The following table contains calculated values of the lattice parameter c and mean nearest-neighbour distance for 13 crystals with the wurtzite structure. The calculations were carried out in VASP 6.6.1 with MS2.

```
crystal,c (Å),mean nearest-neighbour distance (Å)
InN,5.7331,2.164
InAs,7.0723,2.638
BiSb,6.5803,2.963
HfN,5.5706,2.103
CdSe,7.0590,2.651
AlSb,7.1654,2.671
CdTe,7.5430,2.820
InSb,7.5562,2.819
SiGe,6.4582,2.401
TaN,6.1098,1.960
BP,5.2726,1.953
CdO,5.6570,2.200
InP,6.8520,2.555
```

Crystals with a larger lattice parameter c mostly have a larger mean nearest-neighbour distance as well. InAs and BiSb run against this tendency. Although InAs has the larger lattice parameter c (7.0723 Å, compared with 6.5803 Å for BiSb), its mean nearest-neighbour distance of 2.638 Å is smaller than the 2.963 Å of BiSb. TaN and CdO constitute a further counterexample. The larger lattice parameter c is obtained for TaN, at 6.1098 Å compared with 5.6570 Å for CdO. Nevertheless, the mean nearest-neighbour distance of TaN (1.960 Å) is smaller than the 2.200 Å calculated for CdO. Along InN 2.164 Å, InP 2.555 Å, InAs 2.638 Å, InSb 2.819 Å, where only one element moves down its group, each step is accompanied by a rise in the mean nearest-neighbour distance.